**Computed formation energy, Young's modulus and elastic constant C11 for a set of crystals that contain selenium**

Unnamed-code calculations at the r2SCAN+D4 level supplied the formation energy, Young's modulus and elastic constant C11 of the 11 crystals that contain selenium collected here.

| crystal | structure | formation energy (eV/atom) | Young's modulus (GPa) | C11 (GPa) |
|---|---|---|---|---|
| InCuSe2 | P6_3/mmc | -0.37 | 26.4 | 66.82 |
| In2SeS | P-6m2 | -0.71 | 38.0 | 74.21 |
| In2SeS | P-3m1 | -0.71 | 38.3 | 74.01 |
| Al2TeSe | P-6m2 | -0.60 | 39.6 | 85.95 |
| Ga2TeSe | P-6m2 | -0.52 | 42.6 | 89.22 |
| Ga4TeSe2S | P3m1 | -0.61 | 46.0 | 98.86 |
| Al2SeS | P-6m2 | -0.93 | 47.0 | 108.65 |
| Ga3InSe2S2 | P3m1 | -0.72 | 47.1 | 99.83 |
| BiSbSe3 | R3m | -0.35 | 49.9 | 86.18 |
| Ga2SeS | P-6m2 | -0.75 | 50.9 | 112.41 |
| CsSe2O6 | Fd-3m | -0.77 | 233.4 | 261.31 |

Sorting the table by formation energy reveals a broad trend: crystals with a higher formation energy mostly have a lower elastic constant C11. The rule does not hold for every pair. Ga2TeSe has a higher formation energy than In2SeS (P-3m1) (-0.52 eV/atom against -0.71 eV/atom), yet a higher elastic constant C11 (89.22 GPa against 74.01 GPa).